For 11 point defects in crystals that contain sulfur, the change in volume per atom and distance to the site's neighbours come from calculations with MACE-MPA-0 in MACE 0.3.16. The table collects them.

| crystal | crystal structure | defect | change in volume (%) | mean distance to neighbours (Å) |
|---|---|---|---|---|
| In2S3 | R-3c | Bi-doped, cell of 30 atoms | 3.42 | 2.934 |
| MoSn3S8 | R-3m | 6.25% Br | 3.20 | 2.905 |
| ZnCdHgS3 | Cm | Cl-doped, cell of 36 atoms | 0.64 | 2.786 |
| Tl2SnAs2S6 | P-3 | Pb-doped, cell of 33 atoms | 1.22 | 2.743 |
| InS | Pnnm | Sn-doped, cell of 32 atoms | 0.70 | 2.644 |
| PtS | P4_2/mmc | Sb-doped, cell of 32 atoms | 2.02 | 2.622 |
| HfSnSe2S2 | C2 | Al-doped, cell of 30 atoms | 0.23 | 2.334 |
| Co3S4 | Fd-3m | 8.33% Mn | 1.16 | 2.328 |
| KCrP2S7 | C2 | 7.14% As | 0.76 | 2.241 |
| Hf2SN2 | P6_3/mmc | C-doped, cell of 30 atoms | -0.04 | 2.134 |
| LiScS2 | P3m1 | N-doped, cell of 36 atoms | -0.25 | 2.037 |

The largest distance to the site's neighbours belongs to Bi-doped In2S3, at 2.934 Å. The smallest belongs to N-doped LiScS2, at 2.037 Å. Crystals with a larger distance to the site's neighbours mostly have a larger change in volume per atom as well. Cl-doped ZnCdHgS3 and Sb-doped PtS break the tendency. With 2.786 Å, Cl-doped ZnCdHgS3 has a larger distance to the site's neighbours than Sb-doped PtS, which has 2.622 Å. Yet the change in volume per atom of Cl-doped ZnCdHgS3, 0.64 %, is smaller than that of Sb-doped PtS, 2.02 %.